# Computed volume per atom, maximum atomic spin moment and density for a set of crystals of three elements

We compute the volume per atom, maximum atomic spin moment and density of 8 crystals of three elements with r2SCAN, using VASP 6.6.1, and collect the results in the table below. Unlike the other columns, the mean atomic mass is not a calculated result. It follows from the formula alone.

| crystal | volume per atom (Å³) | mean atomic mass (u) | max. spin moment of an atom (μB) | density (g/cm³) |
|---|---|---|---|---|
| TiVO4 (P2_1/c) | 10.129 | 27 | 1.0 | 4.45 |
| V2AlO4 (Imma) | 10.276 | 28 | 2.3 | 4.45 |
| Cr2CoO4 (spinel) | 10.353 | 32 | 2.9 | 5.20 |
| Fe2TeO6 (P4_2/mnm) | 10.816 | 37 | 4.2 | 5.72 |
| CuCrO2 (C2/m) | 10.888 | 37 | 2.8 | 5.63 |
| Ca2OsO4 (Cmce) | 12.778 | 48 | 1.5 | 6.21 |
| HoPtSb (half-Heusler) | 23.896 | 161 | 3.6 | 11.16 |
| RbNiI3 (P6_3/mmc) | 37.272 | 105 | 1.4 | 4.68 |

A higher mean atomic mass mostly goes with a higher density in this set. One exception is RbNiI3: its mean atomic mass is higher than that of Fe2TeO6 (105 u against 37 u), yet its density is lower (4.68 g/cm³ against 5.72 g/cm³). Although the atoms of RbNiI3 are heavier, RbNiI3 is the less dense of the two because they take up more room: its volume per atom is 37.272 Å³, against 10.816 Å³ for Fe2TeO6. Density is the mean atomic mass divided by the volume per atom.